We ran PBE+D3(BJ) calculations in GPAW for 12 point defects in crystals that contain tellurium. The table shows the resulting outward shift of the neighbours, maximum shift of a host atom and defect formation energy.

```
crystal,crystal structure,defect,mean outward shift of neighbours (Å),max. shift of a host atom (Å),defect formation energy (eV)
HfTeS2,P2_1/m,"Hf vacancy, cell of 31 atoms",0.1,0.43,6.31
WMoTe2S2,P3m1,"S vacancy (next to 3 W), cell of 23 atoms",-0.1,0.08,3.92
Ga2TeSe,R3m,"Se vacancy, cell of 27 atoms",-0.3,0.31,3.17
GaIn3TeSe3,P3m1,"Se vacancy (site 1 of 3), cell of 31 atoms",-0.3,0.27,2.37
Sn2TeS3,P3m1,"S vacancy (site 1 of 3), cell of 23 atoms",0.0,0.62,1.88
Sb2Te3,R-3m,"Sb vacancy, cell of 34 atoms",-0.1,0.15,1.61
GaTe,C2/m,"Ga-on-Te antisite (site 2 of 3), cell of 36 atoms",-0.1,0.28,1.31
HfSiTe,P4/nmm,"Te-on-Si antisite, cell of 24 atoms",0.1,0.14,1.06
MnBi2Te4,R-3m,"Bi-on-Te antisite (next to 3 Bi), cell of 28 atoms",-0.1,0.10,0.49
Mo4Te2Se3S3,P3m1,"Se-on-S antisite (site 1 of 3), cell of 36 atoms",0.0,0.04,0.39
VMoTe3S,P3m1,"Mo-on-V antisite, cell of 24 atoms",0.0,0.04,0.32
Hf2TeSeS2,P3m1,"Se-on-Te antisite (site 1 of 2), cell of 36 atoms",-0.1,0.05,-0.78
```

Where the maximum shift of a host atom is larger, the defect formation energy is usually higher too. An example against the trend: the Ga-on-Te antisite in GaTe has a maximum shift of a host atom of 0.28 Å, the S vacancy in WMoTe2S2 one of 0.08 Å. The defect formation energy of the Ga-on-Te antisite in GaTe is 1.31 eV, which is lower than 3.92 eV for the S vacancy in WMoTe2S2. The 3 crystals that contain molybdenum have a mean maximum shift of a host atom of 0.05 Å. The others average 0.26 Å.

The defects are neutral. Their energies are for atoms exchanged with the pure elements.